We start from a table of 6 crystals that contain selenium. The columns give the effective electron mass and minimum direct gap, which were obtained from LDA calculations run in Quantum ESPRESSO. A relaxation with r2SCAN+D3(BJ) provided the crystal structures for these calculations. The mean atomic mass needs no calculation of the electronic structure. The formula is enough to give it.

```
crystal           mean atomic mass (u)  electron mass (mₑ)  minimum direct gap (eV)
HSe (P4_12_12)                    40.0                 0.6                      2.5
Al2SeS (Cm)                       41.2                 0.5                      2.1
MoSe2 (P6_3/mmc)                  84.6                 0.6                      1.4
ZrPtSe2S2 (Pm)                    84.7                 0.4                      0.6
In2SeS (Cm)                       85.2                 0.2                      1.3
MoTeSe (P-3m1)                   100.8                 0.6                      1.2
```

If we sort by minimum direct gap, HSe comes out on top with 2.5 eV and ZrPtSe2S2 ends up last with 0.6 eV. As a rule, a higher mean atomic mass tends to come with a smaller minimum direct gap in this table, though not in every case.

A departure from this is found for In2SeS and ZrPtSe2S2. Although the mean atomic mass of In2SeS is higher (85.2 u versus 84.7 u), its minimum direct gap is larger (1.3 eV versus 0.6 eV). MoSe2 and ZrPtSe2S2 are close in mean atomic mass (84.6 u and 84.7 u) and still differ clearly in minimum direct gap (1.4 eV and 0.6 eV).